**Volume per atom, bulk modulus, density and lattice parameter c of crystals of space group C2/m that contain oxygen**

The data cover 11 crystals of space group C2/m that contain oxygen. For each one the table gives the volume per atom, bulk modulus, density and lattice parameter c. We calculated them with PBEsol, using Quantum ESPRESSO 7.5.

```
crystal     volume per atom (Å³)  bulk modulus (GPa)  density (g/cm³)  c (Å)
TiO2                      11.828                 195              3.7  6.535
MgAs2O6                   12.584                  52              4.0  6.347
Y2InCu3O6                 14.604                 129              5.5  6.012
ScGa2Cu3O6                11.438                 160              5.7  5.968
InCu3Rh2O6                12.163                 168              6.9  5.967
Al2O3                      9.446                 193              3.6  5.639
Na2LiRh3O6                10.365                 128              6.1  5.280
Mg3ZnO4                    9.440                 164              4.4  5.175
Li2ZnGeO4                  8.907                 116              5.0  5.134
Na2GaCoO4                  9.817                 139              5.0  5.083
NaLiAl2O4                  8.905                 146              3.4  4.942
```

The bulk modulus is highest for TiO2 and lowest for MgAs2O6. The values are 195 GPa and 52 GPa. The bulk modulus does not follow the density in any clear way in these data.